We consider 6 crystals that contain arsenic. Their volume per atom, electronic permittivity and density were calculated with the unnamed plane-wave code at the PBE+D3(BJ) level and are listed below.

| crystal | volume per atom (Å³) | electronic relative permittivity | density (g/cm³) |
|---|---|---|---|
| AsH4F (Cmc2_1) | 24.671 | 1.695 | 1.1 |
| AsF5 (I4/m) | 14.319 | 2.089 | 3.3 |
| LiAsF4 (C2/m) | 13.130 | 2.742 | 3.3 |
| LiAsBr4 (C2/m) | 26.232 | 5.391 | 4.2 |
| LiAsI4 (C2/m) | 32.277 | 7.635 | 5.1 |
| BAs (zinc blende) | 13.517 | 9.741 | 5.3 |

A tendency can be seen in the table: a higher electronic permittivity mostly comes with a higher density.